For 9 scandium vacancies in crystals that contain nitrogen, the table lists maximum shift of a host atom, gap between filled and empty levels and maximum atomic spin moment. These are calculated values, obtained with r2SCAN in the unnamed code.

| crystal | crystal structure | defect | max. shift of a host atom (Å) | gap between filled and empty levels (eV) | max. spin moment of an atom (μB) |
|---|---|---|---|---|---|
| ScInN2 | Pmn2_1 | Sc vacancy, cell of 31 atoms | 0.3 | 0.44 | 0.7 |
| Sc2GaInN4 | P3m1 | Sc vacancy (site 2 of 2), cell of 31 atoms | 0.4 | 0.42 | 0.6 |
| Sc3AlIn2N6 | P31m | Sc vacancy, cell of 35 atoms | 0.2 | 0.34 | 0.6 |
| Sc3AlGa2N6 | Cm | Sc vacancy (site 1 of 3), cell of 35 atoms | 0.2 | 0.20 | 0.6 |
| Sc3Al2GaN6 | R3 | Sc vacancy, cell of 23 atoms | 0.2 | 0.05 | 0.6 |
| ScAlN2 | Cm | Sc vacancy (site 2 of 3), cell of 35 atoms | 0.2 | 0.00 | 0.5 |
| YSc4N5 | C2/m | Sc vacancy (site 2 of 2), cell of 49 atoms | 0.2 | 0.00 | 0.4 |
| Sc3Ga2InN6 | Cm | Sc vacancy (site 2 of 3), cell of 23 atoms | 0.2 | 0.00 | 0.5 |
| ScAlInN3 | P-3m1 | Sc vacancy, cell of 47 atoms | 0.1 | 0.00 | 0.4 |

If you take the 5 crystals that contain indium, their mean gap between filled and empty levels comes to 0.24 eV, against 0.06 eV for the remainder. If you compare two crystals, the one with the larger gap between filled and empty levels usually has the larger maximum atomic spin moment as well.